### Point defects in crystals that contain aluminium: maximum gap near the Fermi level and change in volume per atom

The table lists the maximum gap near the Fermi level and change in volume per atom of 8 point defects in crystals that contain aluminium, calculated with PBEsol in GPAW 26.7.0.

| crystal | crystal structure | defect | max. gap near the Fermi level (eV) | change in volume (%) |
|---|---|---|---|---|
| GaAlAs2 | Cm | 11.1% Ge | 0.4 | 0.634 |
| Al4GaSb2As3 | Imm2 | Si-doped, cell of 30 atoms | 0.5 | 0.010 |
| AlInAs2 | P-4m2 | 12.5% Cd, +2.4% biaxial strain in the (001) plane | 0.6 | 0.033 |
| AlGa2As3 | P3m1 | Se-doped, cell of 24 atoms | 0.6 | 1.127 |
| Al4C3 | R-3m | Ge-doped, cell of 28 atoms | 0.7 | 0.927 |
| Al2In2AsP3 | Pm | Te-doped, cell of 32 atoms | 0.9 | 1.607 |
| Al4SnO8 | C2/m | Cl-doped, cell of 39 atoms | 3.0 | 3.865 |
| AlN | rock salt | 12.5% C | 3.6 | 2.004 |

A larger maximum gap near the Fermi level is, for the most part, accompanied by a larger change in volume per atom. The tendency does not hold for Si-doped Al4GaSb2As3 and GaAlAs2 with 11.1% Ge. Although Si-doped Al4GaSb2As3 has a larger maximum gap near the Fermi level (0.5 eV, against 0.4 eV for GaAlAs2 with 11.1% Ge), its change in volume per atom of 0.010 % is smaller than the 0.634 % of GaAlAs2 with 11.1% Ge. In terms of change in volume per atom, Cl-doped Al4SnO8 (3.865 %) and Si-doped Al4GaSb2As3 (0.010 %) mark the two ends of the range.